Maximum gap near the Fermi level and distance to the site's neighbours of point defects in crystals that contain aluminium

Calculated values of the maximum gap near the Fermi level and distance to the site's neighbours are reported for 14 point defects in crystals that contain aluminium. VASP was used throughout, with PBE as the method.

```
crystal,crystal structure,defect,max. gap near the Fermi level (eV),mean distance to neighbours (Å)
InAlN2,Cm,"P-doped, cell of 36 atoms",0.64,2.357
ScTa2AlO8,Imm2,"P-doped, cell of 36 atoms",0.75,2.409
AlPN2,–,"25% Ge, sheet",0.96,1.907
Al2AsP,P3m1,"Ge-doped, cell of 36 atoms",0.98,2.501
AlAuS2,P6_3/mmc,12.5% Cd,1.04,2.551
ScAlInN3,P3m1,"O-doped, cell of 48 atoms",1.07,2.269
Sc2AlInN4,Cm,12.5% Hf,1.26,2.231
Al4AsP3,P-4m2,"Se-doped, +1.5% biaxial strain in the (001) plane, cell of 32 atoms",1.35,2.562
AlAs,zinc blende,"Cd-doped, cell of 32 atoms",1.44,2.630
Al5GaAsP5,Cm,10% S,1.47,2.448
Al3As2P,I-4m2,"Ga-doped, cell of 30 atoms",1.48,2.478
Al5GaP6,Cm,"Se-doped, cell of 36 atoms",1.76,2.547
ScAlO3,R3c,25% Pb,2.52,2.356
Sc2AlInO6,R3,"W-doped, cell of 40 atoms",2.71,2.131
```

The maximum gap near the Fermi level ranges from 0.64 eV for P-doped InAlN2 to 2.71 eV for W-doped Sc2AlInO6. The distance to the site's neighbours does not vary in any systematic way with the maximum gap near the Fermi level for these crystals. The 3 crystals that contain oxygen have a mean maximum gap near the Fermi level of 1.99 eV, compared with 1.22 eV for the others.